Calculated data: band gaps of 8 crystals of four elements. Method: PBE. Program: CP2K 2026.2. The crystal structures come from an earlier relaxation with PBEsol. The mean atomic mass is given for reference. It follows directly from the formula.

| crystal | structure | mean atomic mass (u) | band gap (eV) |
|---|---|---|---|
| KNaSb2O6 | R3 | 40 | 2.77 |
| LaYSc2O6 | P4/mmm | 41 | 2.51 |
| BaSr2Sc2S6 | I4mm | 54 | 1.14 |
| Rb4VGaF12 | P-3m1 | 38 | 1.12 |
| La2TiAlSe6 | P4/mmm | 83 | 0.00 |
| Sn4Pb2Te3Se3 | P2/m | 126 | 0.00 |
| HfTa2Nb2N5 | I4mm | 80 | 0.00 |
| GaAgBrN | R3m | 68 | 0.00 |

A higher mean atomic mass mostly goes with a smaller band gap in this table. Compare LaYSc2O6 with Rb4VGaF12. LaYSc2O6 has the higher mean atomic mass (41 u against 38 u), but its band gap is larger (2.51 eV against 1.12 eV).